Computed effective electron mass and band gap for crystals that contain iodine

For 11 crystals that contain iodine, I ran r2SCAN calculations in VASP and collected the effective electron mass and band gap in the table below. All geometries come from an earlier relaxation with PBE. The mean atomic mass follows from the formula alone and was not computed.

| crystal | mean atomic mass (u) | electron mass (mₑ) | band gap (eV) |
|---|---|---|---|
| KNa2SbI6 (P4/m) | 96.82 | 0.1 | 0.395 |
| Ag2ICl (R-3m) | 94.52 | 0.2 | 1.153 |
| K2SnI3Br3 (Fmm2) | 90.81 | 0.3 | 0.734 |
| ScSnSe2I (I-4m2) | 89.70 | 0.2 | 0.872 |
| Na2SnI3Br3 (Fmm2) | 87.23 | 0.5 | 0.835 |
| Zr2Fe2AsI (R3m) | 82.66 | 0.6 | 0.889 |
| Li4AgI5 (R-3m) | 77.01 | 0.7 | 3.153 |
| Rb5ICl4 (P4/mmm) | 69.60 | 0.4 | 4.431 |
| CaZnPI (R3m) | 65.83 | 0.5 | 1.874 |
| K5ICl4 (P4/mmm) | 46.42 | 0.5 | 4.409 |
| LiIO4 (I4_1/a) | 32.97 | 0.7 | 2.622 |

The effective electron mass and the mean atomic mass tend to move in opposite directions in this table. The trend breaks for Li4AgI5 and K5ICl4. Although Li4AgI5 has the larger effective electron mass of the two (0.7 mₑ and 0.5 mₑ), its mean atomic mass is higher, at 77.01 u against 46.42 u.